The table lists the electron affinity, minimum direct gap and ionisation energy of 7 sheets that contain tin, calculated with optB88-vdW in VASP 6.6.1. Before these calculations, the crystal structures were relaxed with PBE+D3(BJ).

```
crystal           form  electron affinity (eV)  minimum direct gap (eV)  ionisation energy (eV)
GeSnSe4   single layer                    5.76                    0.344                    5.95
HfSn2Se6      2 layers                    5.80                    0.730                    6.05
SnPbI6        2 layers                    5.62                    0.760                    6.29
SnSeS         5 layers                    5.60                    0.863                    6.30
PtSnS4        3 layers                    5.37                    0.987                    6.23
PtSnSe4   single layer                    4.90                    1.219                    5.68
SnO           2 layers                    3.31                    2.394                    5.39
```

Crystals with a larger minimum direct gap mostly had a smaller electron affinity. A counterexample was HfSn2Se6 compared with GeSnSe4. Its minimum direct gap of 0.730 eV exceeded the 0.344 eV of GeSnSe4, but its electron affinity of 5.80 eV was larger than the 5.76 eV of GeSnSe4. The smallest minimum direct gap in the table belonged to GeSnSe4 (0.344 eV), the largest to SnO (2.394 eV). The mean minimum direct gap was 0.789 eV for the 4 crystals that contain selenium, against 1.380 eV for the rest.